Using UPET 0.3.1 with PET-OMat-S, the elastic constant C33, density and minimum optical phonon frequency were computed for 13 crystals of space group I4/mmm. The table below summarises the results.

| crystal | C33 (GPa) | density (g/cm³) | min. optical phonon at Γ (cm⁻¹) |
|---|---|---|---|
| Na5BrCl4 | 43.9 | 2.323 | 44 |
| SrLi2Ga2 | 61.4 | 3.571 | 56 |
| Al2Mo | 224.2 | 5.385 | 242 |
| BaCrSb2 | 40.8 | 5.762 | -102 |
| TiNb2CN2 | 440.2 | 6.957 | 135 |
| TiGa5Cu2 | 112.6 | 7.321 | 78 |
| AlCo2Cu2 | 160.8 | 7.820 | 163 |
| W2MoSi6 | 475.5 | 8.550 | 109 |
| HfV2CN2 | 557.3 | 8.713 | 57 |
| FeCo8 | 236.2 | 8.873 | 162 |
| ThRu2Si2 | 238.7 | 9.358 | 103 |
| WMo8 | 443.4 | 11.088 | 118 |
| Hf4NbC5 | 520.5 | 11.723 | 91 |

No crystal in the table exceeded HfV2CN2 in elastic constant C33 (557.3 GPa), and none fell below BaCrSb2 (40.8 GPa). The density and the elastic constant C33 generally rose together: a higher density mostly went with a higher elastic constant C33. Compared with W2MoSi6, ThRu2Si2 had a higher density, 9.358 g/cm³ against 8.550 g/cm³, and yet a lower elastic constant C33, 238.7 GPa against 475.5 GPa, contrary to the tendency.

Imaginary phonon frequencies were written as negative values in the table. A structure with one or more of them was taken as not stable in this form.